## Computed band gap, ionisation energy and surface energy of films with (100) faces that contain phosphorus

Calculated band gap, ionisation energy and surface energy are given here for 15 films with (100) faces that contain phosphorus. The method is PBEsol, and the program is VASP.

<table>
<tr><th>crystal</th><th>crystal structure</th><th>film</th><th>band gap (eV)</th><th>ionisation energy (eV)</th><th>surface energy (J/m²)</th></tr>
<tr><td>GaPO4(100)</td><td>I-4</td><td>7.4 Å</td><td>3.183</td><td>8.6</td><td>0.92</td></tr>
<tr><td>Zn2GaPN4(100)</td><td>I-4</td><td>11.1 Å</td><td>0.813</td><td>6.2</td><td>2.81</td></tr>
<tr><td>Al3AsP2(100)</td><td>Imm2</td><td>3.9 Å</td><td>2.090</td><td>5.9</td><td>0.75</td></tr>
<tr><td>Ag3PS4(100)</td><td>Pmn2_1</td><td>7.5 Å</td><td>2.096</td><td>5.7</td><td>0.30</td></tr>
<tr><td>Li3PS4(100)</td><td>I-42m</td><td>13.9 Å</td><td>2.111</td><td>5.7</td><td>0.50</td></tr>
<tr><td>Al5As4P(100)</td><td>I-4</td><td>4.5 Å</td><td>0.718</td><td>5.6</td><td>1.00</td></tr>
<tr><td>Al2BAsP2(100)</td><td>Imm2</td><td>7.3 Å</td><td>0.880</td><td>5.6</td><td>0.95</td></tr>
<tr><td>AlGa2P3(100)</td><td>I-4m2</td><td>7.7 Å</td><td>1.171</td><td>5.5</td><td>0.91</td></tr>
<tr><td>Al2InAsP2(100)</td><td>Imm2</td><td>8.0 Å</td><td>1.238</td><td>5.4</td><td>0.79</td></tr>
<tr><td>Al3Ga2As4P(100)</td><td>I-4m2</td><td>8.0 Å</td><td>0.981</td><td>5.3</td><td>0.78</td></tr>
<tr><td>Ga2In3P5(100)</td><td>I-4m2</td><td>8.0 Å</td><td>1.101</td><td>5.2</td><td>0.71</td></tr>
<tr><td>Al5AsP4(100)</td><td>I-4</td><td>17.4 Å</td><td>0.483</td><td>5.2</td><td>1.52</td></tr>
<tr><td>In2PBr(100)</td><td>Pmn2_1</td><td>8.3 Å</td><td>0.478</td><td>5.0</td><td>0.13</td></tr>
<tr><td>In3SbP2(100)</td><td>I-4m2</td><td>8.6 Å</td><td>0.680</td><td>4.7</td><td>0.53</td></tr>
<tr><td>In5As4P(100)</td><td>I-4</td><td>4.8 Å</td><td>0.321</td><td>4.7</td><td>0.87</td></tr>
</table>

The band gap is largest for GaPO4(100) (3.183 eV). It is smallest for In5As4P(100) (0.321 eV). A larger band gap mostly goes with a higher ionisation energy. This is a tendency, not a strict rule. Compare Al2InAsP2(100) with Zn2GaPN4(100). The band gap of Al2InAsP2(100) is larger: 1.238 eV against 0.813 eV. The ionisation energy of Al2InAsP2(100) is lower: 5.4 eV against 6.2 eV.